For 10 crystals that contain oxygen, the band gap, density, mean nearest-neighbour distance and formation energy were computed with PBEsol using VASP, and the results are given in the table.

| crystal | band gap (eV) | density (g/cm³) | mean nearest-neighbour distance (Å) | formation energy (eV/atom) |
|---|---|---|---|---|
| LaGdP2O8 (I-4m2) | 3.28 | 5.196 | 1.693 | -3.106 |
| TiSi2SnO8 (Pm) | 1.59 | 5.098 | 1.845 | -2.542 |
| Hf2TiGeO8 (P-4m2) | 1.44 | 8.112 | 1.959 | -2.889 |
| CrW3O12 (Cm) | 1.16 | 6.061 | 1.764 | -2.029 |
| SnO2 (fluorite) | 0.16 | 7.592 | 2.204 | -1.556 |
| AlHgO2 (R-3m) | 0.00 | 9.311 | 2.142 | -1.863 |
| RuSbO3 (P4mm) | 0.00 | 7.261 | 2.028 | -0.854 |
| ZnNi4O5 (C2/m) | 0.00 | 6.987 | 2.060 | -0.712 |
| CrWO6 (P4/nmm) | 0.00 | 4.965 | 1.747 | -1.807 |
| La2HgSnO6 (P4/mmm) | 0.00 | 7.864 | 2.199 | -1.908 |

There is a general tendency for the formation energy to be lower when the band gap is larger. The tendency does not hold for SnO2 and La2HgSnO6: SnO2 has the larger band gap of the two, 0.16 eV against 0.00 eV, but its formation energy, -1.556 eV/atom, is higher than that of La2HgSnO6, -1.908 eV/atom.

Calculations with PBEsol generally underestimate band gaps compared with measurement. Whether every one of these crystals can actually be made is not settled by such calculations. Some are known only on paper.